**On the density of states near the Fermi level, net spin moment per atom and degree of spin polarisation near the Fermi level of crystals of space group R3m**

The following table holds calculated density of states near the Fermi level, net spin moment per atom and degree of spin polarisation near the Fermi level for 11 crystals of space group R3m. The calculations used PBE and were run in VASP. Relaxation of the crystal structures had been done with PBEsol before the present calculations. Mean atomic masses are given by the formula of each crystal and are not calculated results.

| crystal | DOS within 0.2 eV of the Fermi level (states/eV per atom) | net moment per atom (μB) | mean atomic mass (u) | degree of spin polarisation (%) |
|---|---|---|---|---|
| KVS2 | 1.0 | 0.500 | 38.54 | 100.00 |
| KVTe2 | 1.0 | 0.502 | 86.31 | 97.16 |
| Co2Cu4Pt | 0.8 | 0.498 | 81.02 | 57.08 |
| Ti3CN | 0.7 | 0.080 | 33.92 | 2.11 |
| CoAgBr2 | 0.6 | 0.506 | 81.65 | 96.82 |
| ZnCoTe2 | 0.6 | 0.410 | 94.88 | 6.01 |
| Ti2Cr2MoN5 | 0.6 | 0.479 | 36.57 | 24.82 |
| RuBiO3 | 0.6 | 0.104 | 71.61 | 3.45 |
| MnAgBr2 | 0.4 | 1.048 | 80.65 | 78.72 |
| Hf2Nb2CrC5 | 0.4 | 0.173 | 65.48 | 22.97 |
| NaTiIN | 0.4 | 0.235 | 52.94 | 29.47 |

The net spin moment per atom ranges from 0.080 μB for Ti3CN to 1.048 μB for MnAgBr2. As a tendency, the degree of spin polarisation near the Fermi level is higher in those crystals whose net spin moment per atom is larger. Compare MnAgBr2 and KVS2: the first has the larger net spin moment per atom, 1.048 μB against 0.500 μB, but its degree of spin polarisation near the Fermi level is lower, 78.72 % against 100.00 %. Similar net spin moments per atom, 0.498 μB and 0.506 μB, go with clearly different degrees of spin polarisation near the Fermi level in Co2Cu4Pt and CoAgBr2: 57.08 % and 96.82 %.